## Band gaps in crystals of space group P2_1

For 8 crystals of space group P2_1, the table gives the band gaps as calculated with rVV10 in VASP 6.6.1. We obtain the mean atomic mass from the formula alone, not from the calculations.

```
crystal    band gap (eV)  mean atomic mass (u)
H6C8S               2.59                     9
H6C8O               2.68                     8
H6SeC8              2.29                    12
H5C7                2.66                     7
TeH6C8              1.88                    15
GePbF4              3.71                    59
GeSnF4              3.69                    45
Pd2TeSeS2           0.00                    81
```

We see no clear link between the mean atomic mass and the band gap here. The band gap is largest for GePbF4 and smallest for Pd2TeSeS2: 3.71 eV against 0.00 eV.